**Results for sheets that contain oxygen, band gap and ionisation energy**

For 16 sheets that contain oxygen I computed the band gap and ionisation energy with optB88-vdW in CP2K 2026.2, and the results are collected in the table below.

| crystal | form | band gap (eV) | ionisation energy (eV) |
|---|---|---|---|
| Nb2O5 | single layer | 2.7 | 9.6 |
| SnO2 | single layer | 2.3 | 8.9 |
| MoO3 | single layer | 1.7 | 8.7 |
| PbO2 | single layer | 1.1 | 8.6 |
| HfO2 | single layer | 5.1 | 8.3 |
| ZrO2 | single layer | 4.4 | 8.1 |
| Bi4BrCl3O4 | single layer | 2.5 | 7.9 |
| PtO2 | single layer | 1.7 | 7.4 |
| MoO2 | single layer | 0.9 | 7.2 |
| Ti2CO2 | 3 layers | 1.0 | 6.9 |
| WMoBr4O4 | single layer | 0.7 | 6.9 |
| WMoO4 | single layer | 1.1 | 6.9 |
| LiH2NO3 | 2 layers | 2.6 | 5.9 |
| HfGeO3 | single layer | 3.3 | 5.8 |
| HfSnO3 | single layer | 3.7 | 5.6 |
| CdH2O2 | single layer | 2.5 | 4.7 |

The ionisation energy is highest for Nb2O5, at 9.6 eV, and lowest for CdH2O2, at 4.7 eV. There is no obvious connection between the ionisation energy and the band gap across these crystals.